### Calculated density and volume per atom of crystals of space group Cm that contain germanium

The density and volume per atom of 15 crystals of space group Cm that contain germanium were computed with UPET, using PET-OMAD-S, and are shown in the following table. Unlike the other columns, the mean atomic mass is taken from the formula, not from the calculations.

| crystal | mean atomic mass (u) | density (g/cm³) | volume per atom (Å³) |
|---|---|---|---|
| Ge5Te2Se2S | 80.8 | 5.77 | 23.26 |
| Si2Ge3SnC6 | 38.7 | 5.36 | 12.00 |
| Si3Ge2Sn3C4 | 52.8 | 5.46 | 16.05 |
| Si7Ge3 | 41.4 | 3.32 | 20.73 |
| Ge3C2 | 48.4 | 5.87 | 13.68 |
| Ge9C | 66.6 | 5.49 | 20.15 |
| Si5Ge5Sn2 | 61.7 | 4.41 | 23.24 |
| Ge5Sn3 | 89.9 | 5.52 | 27.07 |
| Si2GeSnPbC3 | 61.3 | 6.46 | 15.77 |
| Si3Ge3C2 | 40.8 | 4.35 | 15.57 |
| Si8Ge3C | 37.9 | 3.19 | 19.72 |
| TaW2Si3Ge3 | 94.5 | 10.85 | 14.46 |
| Si4GeC3 | 27.6 | 3.69 | 12.44 |
| Si3Ge | 39.2 | 3.16 | 20.61 |
| Si4Ge2C | 38.5 | 3.68 | 17.40 |

No crystal in the table exceeds the density of TaW2Si3Ge3, which is 10.85 g/cm³, and none falls below that of Si3Ge, which is 3.16 g/cm³. As a rule, the density is higher where the mean atomic mass is higher, though the rule is not strict. One exception is Si3Ge. Its mean atomic mass is higher than that of Si4GeC3 (39.2 u against 27.6 u), and still its density, at 3.16 g/cm³, is lower than that of Si4GeC3, at 3.69 g/cm³. Si3Ge is less dense than Si4GeC3 even though its atoms are heavier. The reason is that they take up more room, with a volume per atom of 20.61 Å³ against 12.44 Å³, and density is the mean atomic mass divided by the volume per atom. Si7Ge3 and Si2Ge3SnC6 form a further exception. Of the two, Si7Ge3 has the higher mean atomic mass, 41.4 u versus 38.7 u for Si2Ge3SnC6. Its density, however, is lower: 3.32 g/cm³ for Si7Ge3 and 5.36 g/cm³ for Si2Ge3SnC6. Why is Si7Ge3 less dense than Si2Ge3SnC6 when its atoms are heavier? Density is the mean atomic mass divided by the volume per atom, and the volume per atom of Si7Ge3 is 20.73 Å³, compared with 12.00 Å³ for Si2Ge3SnC6. The larger volume more than makes up for the greater mass. Keep in mind that such calculations cannot tell us whether every one of these crystals can actually be made. Some are known only on paper.